Calculated defect formation energy and gap between filled and empty levels of point defects in crystals that contain oxygen

For 10 point defects in crystals that contain oxygen, the defect formation energy and gap between filled and empty levels were calculated with r2SCAN+D3(BJ)-ATM using the unnamed code, and the results are collected below.

```
crystal,crystal structure,defect,defect formation energy (eV),gap between filled and empty levels (eV)
Zn2BiSbO6,R-3,"Zn-on-Sb antisite, cell of 40 atoms",4.0,0.000
ScInSiGeO7,P1,"O interstitial, cell of 34 atoms",1.5,3.533
CdO,P4_2/mnm,"O interstitial, cell of 33 atoms",0.9,0.373
ThHf2O6,P-31m,"Li interstitial, cell of 28 atoms",0.8,0.000
MgSiO3,R3c,"Mg vacancy, cell of 39 atoms",9.1,0.024
ScInCdO4,R3m,"Sc-on-Cd antisite, cell of 49 atoms",-5.4,0.000
In2O3,R-3c,"O vacancy, cell of 39 atoms",4.3,1.415
Sr3GeO5,P-43m,"O interstitial, cell of 37 atoms",-0.2,3.057
ThSO,P4/nmm,"Cu interstitial, cell of 25 atoms",2.2,0.000
Na3ClO,Pm-3m,"Li interstitial, cell of 41 atoms",2.1,0.000
```

The values of gap between filled and empty levels scatter without a clear dependence on defect formation energy.

The defects are neutral, and their energies refer to atoms exchanged with the pure elements.